Calculated effective hole mass, elastic constant C44 and longitudinal speed of sound for crystals of space group I-4m2

Below you'll find effective hole mass, elastic constant C44 and longitudinal speed of sound of 10 crystals of space group I-4m2, as calculated with PBEsol in Quantum ESPRESSO.

| crystal | hole mass (mₑ) | C44 (GPa) | longitudinal speed of sound (km/s) |
|---|---|---|---|
| ZrSi2SnO8 | 2.3 | 95.23 | 8.159 |
| MgZn2SeS2 | 0.4 | 34.85 | 5.111 |
| AlGa2P3 | 0.3 | 64.19 | 6.563 |
| MgZn2Se3 | 0.3 | 28.72 | 4.392 |
| MgScSe2I | 1.2 | 7.96 | 3.804 |
| SiGeSn2O8 | 2.8 | 72.10 | 7.252 |
| Al3As2P | 0.3 | 53.83 | 6.352 |
| Al2GaSbAs2 | 0.2 | 44.88 | 5.042 |
| YSc2InN4 | 0.4 | 135.01 | 7.785 |
| Al2GaAsP2 | 0.3 | 57.92 | 6.451 |

The highest elastic constant C44 in the table belongs to YSc2InN4 at 135.01 GPa, and the lowest to MgScSe2I at 7.96 GPa. Mostly, the crystals with a higher elastic constant C44 also show a higher longitudinal speed of sound. Against the tendency, Al2GaSbAs2 and MgZn2SeS2 stand the other way round in longitudinal speed of sound: Al2GaSbAs2 has the higher elastic constant C44 (44.88 GPa vs. 34.85 GPa), but a longitudinal speed of sound of 5.042 km/s, which is lower than 5.111 km/s. Averaged over the 3 crystals that contain selenium, the elastic constant C44 is 23.84 GPa, compared with 74.74 GPa for the rest.